**Crystals that contain germanium: volume per atom and formation energy**

The table below lists volume per atom and formation energy for 18 crystals that contain germanium, calculated with PBEsol in Quantum ESPRESSO 7.5. Mean atomic mass comes from the formula alone, not from the calculations.

| crystal | structure | mean atomic mass (u) | volume per atom (Å³) | formation energy (eV/atom) |
|---|---|---|---|---|
| MgGa2GeN4 | Pmm2 | 37 | 11.648 | −0.5760 |
| GeSn | P3m1 | 96 | 28.624 | 0.0820 |
| Ge2Sn2Se3S | R-3m | 81 | 23.080 | −0.3340 |
| Zn2SiGeP4 | I-4 | 44 | 19.154 | −0.2641 |
| Ga8GeSnO16 | P-1 | 39 | 11.268 | −1.8813 |
| Ge2SnTe3 | Immm | 108 | 27.423 | −0.1436 |
| Pt2Ir2Si3Ge | Pm | 116 | 14.772 | −0.7071 |
| CaFe2GeO6 | Fm-3m | 32 | 10.250 | −1.5400 |
| ZrSiGeO6 | P2 | 32 | 18.246 | −2.5663 |
| Si7GeSn2 | R3m | 51 | 22.843 | 0.1053 |
| HfTiGe2 | Cmmm | 93 | 16.905 | −0.5314 |
| KBaGeO3F | P-6m2 | 45 | 21.032 | −2.1887 |
| NaLiMgGeO4 | C2/m | 24 | 9.734 | −2.1049 |
| Zn4SiGe2SnN8 | P1 | 42 | 11.535 | −0.4027 |
| ZnAu2GeS4 | I-42m | 83 | 20.730 | −0.2331 |
| Si3Ge5Pb2 | C2 | 86 | 24.682 | 0.1573 |
| CaGaGeH | P3m1 | 46 | 16.861 | −0.4910 |
| Mg2GeSnS6 | R3 | 43 | 19.776 | −0.7527 |

Crystals with a higher mean atomic mass tend to have a larger volume per atom as well, though not without exceptions. The tendency breaks for Pt2Ir2Si3Ge and Si7GeSn2. Although the mean atomic mass of Pt2Ir2Si3Ge (116 u) is higher than that of Si7GeSn2 (51 u), the volume per atom of Pt2Ir2Si3Ge (14.772 Å³) is smaller than that of Si7GeSn2 (22.843 Å³).

The largest volume per atom in the table belongs to GeSn (28.624 Å³), the smallest to NaLiMgGeO4 (9.734 Å³). Mean volume per atom: 13.259 Å³ for the 3 crystals that contain gallium, 19.252 Å³ for the remaining ones.